A table of crystals of the Cu3Au type with their elastic constant C11, elastic constant C12 and lattice parameter a

The table lists 17 crystals of the Cu3Au type with their elastic constant C11, elastic constant C12 and lattice parameter a, calculated with PET-OMAD-S in UPET 0.3.1.

```json
[
  {"crystal": "Pt3Sn", "C11 (GPa)": 269.42, "C12 (GPa)": 173, "a (Å)": 4.003},
  {"crystal": "Li3As", "C11 (GPa)": 53.52, "C12 (GPa)": 37, "a (Å)": 3.888},
  {"crystal": "Cu3As", "C11 (GPa)": 170.31, "C12 (GPa)": 102, "a (Å)": 3.696},
  {"crystal": "Ni3Pb", "C11 (GPa)": 224.83, "C12 (GPa)": 130, "a (Å)": 3.754},
  {"crystal": "Mg3Hg", "C11 (GPa)": 63.26, "C12 (GPa)": 47, "a (Å)": 4.362},
  {"crystal": "MgAu3", "C11 (GPa)": 161.70, "C12 (GPa)": 113, "a (Å)": 4.065},
  {"crystal": "Al3Rh", "C11 (GPa)": 197.97, "C12 (GPa)": 106, "a (Å)": 3.846},
  {"crystal": "ZrHg3", "C11 (GPa)": 127.95, "C12 (GPa)": 89, "a (Å)": 4.357},
  {"crystal": "LuMg3", "C11 (GPa)": 24.55, "C12 (GPa)": 31, "a (Å)": 4.567},
  {"crystal": "TiIr3", "C11 (GPa)": 467.82, "C12 (GPa)": 209, "a (Å)": 3.831},
  {"crystal": "Zr3Hf", "C11 (GPa)": 89.12, "C12 (GPa)": 89, "a (Å)": 4.449},
  {"crystal": "CdPt3", "C11 (GPa)": 241.46, "C12 (GPa)": 173, "a (Å)": 3.977},
  {"crystal": "SrBi3", "C11 (GPa)": 63.77, "C12 (GPa)": 39, "a (Å)": 4.982},
  {"crystal": "InCu3", "C11 (GPa)": 141.32, "C12 (GPa)": 104, "a (Å)": 3.793},
  {"crystal": "Cd3Au", "C11 (GPa)": 89.95, "C12 (GPa)": 69, "a (Å)": 4.240},
  {"crystal": "AuSn3", "C11 (GPa)": 60.64, "C12 (GPa)": 64, "a (Å)": 4.558},
  {"crystal": "LiAl3", "C11 (GPa)": 113.86, "C12 (GPa)": 33, "a (Å)": 3.999}
]
```

A higher elastic constant C11 tends to go with a smaller lattice parameter a in this table. For Pt3Sn and InCu3, the elastic constant C11 is 269.42 GPa and 141.32 GPa, and the lattice parameter a is 4.003 Å and 3.793 Å. Here the crystal with the higher elastic constant C11 has the larger lattice parameter a, against the tendency. A second case of this kind involves ZrHg3 and Li3As. Here ZrHg3 has the higher elastic constant C11 (127.95 GPa versus 53.52 GPa), and still the lattice parameter a of ZrHg3, 4.357 Å, is larger than that of Li3As, 3.888 Å. The largest lattice parameter a belongs to SrBi3, at 4.982 Å. The smallest belongs to Cu3As, at 3.696 Å.